This table gathers the shear modulus, Poisson's ratio and elastic constant C12 of 10 crystals that contain niobium, all computed at the PBEsol level with Quantum ESPRESSO.

| crystal | shear modulus (GPa) | Poisson's ratio | C12 (GPa) |
|---|---|---|---|
| Na2TaNbO6 (Fm-3m) | 112 | 0.26 | 73.73 |
| NaNbO3 (R3c) | 53 | 0.31 | 77.69 |
| Ti3NbN4 (Pm-3m) | 205 | 0.23 | 107.08 |
| Nb2SiAs (P6_3/mmc) | 85 | 0.28 | 114.87 |
| NbAlCo2 (P4/mmm) | 101 | 0.29 | 142.65 |
| NbN (I4_1md) | 250 | 0.20 | 157.98 |
| NbC (WC type) | 106 | 0.34 | 178.78 |
| Nb6C5N (P-31m) | 144 | 0.30 | 182.82 |
| Ta2NbCN2 (P-6m2) | 218 | 0.23 | 209.00 |
| Ta2NbN3 (P-6m2) | 248 | 0.22 | 214.95 |

Where the Poisson's ratio is higher, the shear modulus is generally lower. The trend fails for NbC against Nb2SiAs: NbC leads in Poisson's ratio (0.34 against 0.28), but its shear modulus is higher (106 GPa against 85 GPa). The spread in Poisson's ratio is bounded by NbN, at 0.20, and NbC, at 0.34. Separating out the 5 crystals that contain nitrogen gives an average Poisson's ratio of 0.24 for this group and 0.30 for all others.